Below are the mean nearest-neighbour distance, shear modulus and Debye temperature of 6 crystals that contain phosphorus. They were calculated with PET-OMat-S. The program was UPET 0.3.1.

```
crystal         mean nearest-neighbour distance (Å)  shear modulus (GPa)  elastic Debye temperature (K)
RuAsP (Pmn2_1)                                2.352                103.8                            498
Ga6P5N (P31m)                                 2.214                 54.2                            440
Al6Sb5P (Pm)                                  2.590                 29.5                            298
In3AsP2 (Pmm2)                                2.599                 29.4                            270
In2B2AsP3 (Pm)                                2.160                 26.9                            302
NaSrP (P4/nmm)                                2.823                 11.4                            228
```

Crystals with a higher shear modulus mostly have a higher Debye temperature as well. Al6Sb5P and In2B2AsP3 form an exception. Al6Sb5P has the higher shear modulus of the two, with 29.5 GPa against 26.9 GPa. Its Debye temperature, however, is lower, with 298 K against 302 K. RuAsP has the highest shear modulus in the table, at 103.8 GPa. NaSrP has the lowest, at 11.4 GPa.